**Computed ionisation energy and minimum direct gap for a set of films that contain oxygen**

The table below lists the ionisation energy and minimum direct gap of 16 films that contain oxygen, all calculated with WC in SIESTA. Before these calculations, all structures were relaxed with PBE.

```
crystal,crystal structure,film,ionisation energy (eV),minimum direct gap (eV)
SiGeO4(100),Cmmm,9.2 Å,7.80,2.165
HfTiO4(010),P2_1/m,3.6 Å,7.79,3.894
ZrHfO4(010),Cmmm,13.8 Å,7.28,3.402
LaNbSi2O8(100),I-4m2,6.9 Å,7.15,2.479
ZnSnO3(0001),R-3,19.1 Å,6.76,1.579
Ge2N2O(010),Cmc2_1,5.8 Å,6.38,1.395
NaNbO3(10-11),R-3,17.9 Å,6.33,3.879
TiO2(001),Pnma,9.1 Å,6.25,2.610
AlGaO3(0001),R-3,4.5 Å,6.01,2.820
Na2TaNbO6(11-20),R-3,5.5 Å,5.73,3.374
AlInCdO4(11-20),R3m,5.0 Å,5.60,0.892
Ba2ZnMoO6(110),Fm-3m,11.6 Å,5.31,1.887
HgSnCO(11-20),R3m,7.2 Å,5.04,0.787
ZrO2(100),P4_2/nmc,9.1 Å,5.02,3.015
HfO2(100),P4_2/nmc,5.4 Å,4.64,2.620
LaYO3(11-20),P3m1,7.6 Å,4.03,3.622
```

- The minimum direct gap spans a range from 0.787 eV for HgSnCO(11-20) to 3.894 eV for HfTiO4(010).
- The minimum direct gap does not follow the ionisation energy in any recognisable way across this set.
- The 3 crystals that contain hafnium have a mean minimum direct gap of 3.305 eV, the others one of 2.346 eV.
- Compare Ge2N2O(010) and NaNbO3(10-11): the ionisation energy is 6.38 eV and 6.33 eV, nearly identical, whereas the minimum direct gap is 1.395 eV and 3.879 eV.